**A look at densities of states near the Fermi level in crystals that contain aluminium**

For 10 crystals that contain aluminium, we calculated the densities of states near the Fermi level. The calculations used r2SCAN and were carried out in VASP. A separate method, PBEsol, was used to relax the structures first. Unlike the other columns, the mean atomic mass is not a calculated value. It is read off the formula.

| crystal | structure | DOS within 0.2 eV of the Fermi level (states/eV per atom) | mean atomic mass (u) |
|---|---|---|---|
| Hf5AlSiC3 | R3m | 0.300 | 98.4 |
| TaAlCo | Cmmm | 0.711 | 89.0 |
| Al2Ru | CdI2 type | 0.530 | 51.7 |
| Al2Co3Ni3 | P-6m2 | 0.741 | 50.9 |
| Al3CoNiRh | P4mm | 0.298 | 50.2 |
| Al2NiCu2 | R3m | 0.454 | 47.9 |
| Mn5Al2 | R-3m | 0.829 | 47.0 |
| TiNbAl6 | C2/m | 0.307 | 37.8 |
| Ti3AlN4 | P3m1 | 0.563 | 28.3 |
| MgAl | R-3m | 0.380 | 25.6 |

Of all the crystals here, Mn5Al2 has the highest density of states near the Fermi level, at 0.829 states/eV per atom. Al3CoNiRh has the lowest, at 0.298 states/eV per atom. Sorting the crystals by mean atomic mass does not sort them by density of states near the Fermi level in any recognisable way. By mean atomic mass, Al2Co3Ni3 and Al3CoNiRh are close to twins, at 50.9 u and 50.2 u. By density of states near the Fermi level, they are clearly apart, at 0.741 states/eV per atom and 0.298 states/eV per atom.